# Computed elastic constant C33, Young's modulus and Debye temperature, crystals of space group P4/mmm

This table holds elastic constant C33, Young's modulus and Debye temperature of 12 crystals of space group P4/mmm, each computed with PET-OMAD-S using UPET.

| crystal | C33 (GPa) | Young's modulus (GPa) | elastic Debye temperature (K) |
|---|---|---|---|
| NbCo2Rh | 347 | 341.2 | 515.7 |
| TaAlRu2 | 408 | 319.9 | 444.1 |
| Al2RhIr | 320 | 275.1 | 439.1 |
| Ba2TiMoO6 | 304 | 253.5 | 548.1 |
| AlCuPt2 | 259 | 222.9 | 335.6 |
| Ti2NbAl5 | 183 | 174.7 | 537.0 |
| CaMg2PN | 172 | 155.2 | 635.2 |
| SrAgO2 | 119 | 122.1 | 366.7 |
| SrMg4Si3 | 104 | 92.8 | 455.9 |
| MgZn2Cu | 81 | 82.5 | 304.8 |
| LuYMg6 | 42 | 44.7 | 253.5 |
| LaAgPb5 | 57 | 19.3 | 88.2 |

Where the elastic constant C33 is higher, the Young's modulus is higher in most cases. Not every pair follows this. For TaAlRu2 the elastic constant C33 is 408 GPa, for NbCo2Rh it is 347 GPa, yet the Young's modulus of TaAlRu2, at 319.9 GPa, is lower than the 341.2 GPa of NbCo2Rh.

The elastic constant C33 is highest for TaAlRu2 and lowest for LuYMg6, at 408 GPa and 42 GPa. Mean elastic constant C33: 100 GPa for the 4 crystals that contain magnesium, 250 GPa for the rest.